Table of maximum atomic spin moments for crystals of four elements

For 8 crystals of four elements, the maximum atomic spin moments were calculated with SCAN using VASP 6.6.1, and the results are collected in the table below. The crystal structures were relaxed beforehand with PBE. The mean atomic mass in the table is not a calculated result but follows directly from the chemical formula.

| crystal | structure | mean atomic mass (u) | max. spin moment of an atom (μB) |
|---|---|---|---|
| Mn2CoCuGe2 | P-6m2 | 63 | 3.5 |
| Fe2CoNi2Pt3 | Pmm2 | 109 | 3.4 |
| Mn6Zn2CN | P4/mmm | 49 | 3.2 |
| AlInFe2Co4 | R-3m | 61 | 2.9 |
| ZrHfMo2O8 | C222 | 49 | 1.8 |
| TiNbV2O8 | Cmmm | 31 | 1.4 |
| BaCuB2O5 | C2 | 34 | 0.7 |
| BaCu2B2O6 | I4/mcm | 35 | 0.7 |

Averaged over the 4 crystals that contain oxygen, the maximum atomic spin moment is 1.1 μB. The remaining crystals average 3.2 μB. On the whole, the mean atomic mass tends to rise with the maximum atomic spin moment. For TiNbV2O8 and BaCu2B2O6 the pattern is reversed: TiNbV2O8 has the larger maximum atomic spin moment (1.4 μB vs 0.7 μB) but the lower mean atomic mass (31 u vs 35 u).